Crystals that contain oxygen: calculated Young's modulus, bulk modulus, longitudinal speed of sound and minimum optical phonon frequency

The following table contains calculated Young's modulus, bulk modulus, longitudinal speed of sound and minimum optical phonon frequency for 15 crystals that contain oxygen. All calculations used PBEsol and were run in the unnamed code.

```
crystal             structure  Young's modulus (GPa)  bulk modulus (GPa)  longitudinal speed of sound (km/s)  min. optical phonon at Γ (cm⁻¹)
Ti4O                    Pm-3m                    224               162.9                               7.510                           207.45
TiIrO4                   Cmmm                    266               261.3                               7.019                           -97.05
Y2O3                     R-3c                    169               146.9                               6.663                           151.42
LaYV2O8                   I-4                    143               143.8                               6.491                           114.84
K2La2Si3O10            I4/mmm                    178               122.1                               6.489                            76.58
SnO2                 I4_1/amd                    136               152.3                               6.008                           144.46
TiNi4PbO8               F-43m                    108               173.2                               5.765                           106.41
TiBiO3       cubic perovskite                    131               193.8                               5.526                           -78.36
MgZnCd2O4                Amm2                     74               117.1                               5.180                            53.53
TiWO4                    Imm2                     87                87.8                               5.071                           121.23
SrBiSbO6                 P312                    106                87.4                               4.772                           104.84
CdPbO3                    R-3                    103               124.6                               4.473                            86.15
Th2PIO2                  P4mm                    100                49.5                               3.520                            65.23
Bi4AsIO4                 C2/m                     94                63.1                               3.473                           -27.54
Cs2CuAgO2                C2/m                     16                21.9                               2.498                            21.23
```

Ti4O shows the highest longitudinal speed of sound of all entries, 7.510 km/s. At the other end of the range lies Cs2CuAgO2, with 2.498 km/s. In most cases, a crystal whose Young's modulus is higher also has a longitudinal speed of sound that is higher. The trend does not hold for CdPbO3 and MgZnCd2O4. The Young's modulus is higher for CdPbO3 (103 GPa) than for MgZnCd2O4 (74 GPa), but the longitudinal speed of sound of CdPbO3, 4.473 km/s, is lower than the 5.180 km/s of MgZnCd2O4.

Any negative phonon frequency in the table should be read as an imaginary one, indicating that the structure is not stable as given.